Scope: 7 point defects in crystals that contain antimony. Quantities: maximum gap near the Fermi level and distance to the site's neighbours. Method: PBE, run in VASP 6.6.1.

\begin{tabular}{lrrrr}
\hline
crystal & crystal structure & defect & max. gap near the Fermi level (eV) & mean distance to neighbours (Å) \\
\hline
TaSbO5 & Amm2 & V-doped, cell of 28 atoms & 1.10 & 1.944 \\
Nb2MnCoSb2 & R3m & Ni-doped, cell of 24 atoms & 0.32 & 2.627 \\
Sb2Te2Se & – & P-doped, sheet, cell of 35 atoms & 0.79 & 2.651 \\
OsSb2 & Pnnm & Te-doped, cell of 24 atoms & 0.30 & 2.927 \\
SnSb2Te4 & – & 6.25\% P, sheet & 0.56 & 2.945 \\
CsSbS2 & P2\_1/c & 6.25\% Cl & 0.75 & 3.239 \\
Bi2Sb2Te5Se & – & 20\% I, sheet & 0.58 & 3.254 \\
\hline
\end{tabular}

In this table, the distance to the site's neighbours and the maximum gap near the Fermi level show no clear relation.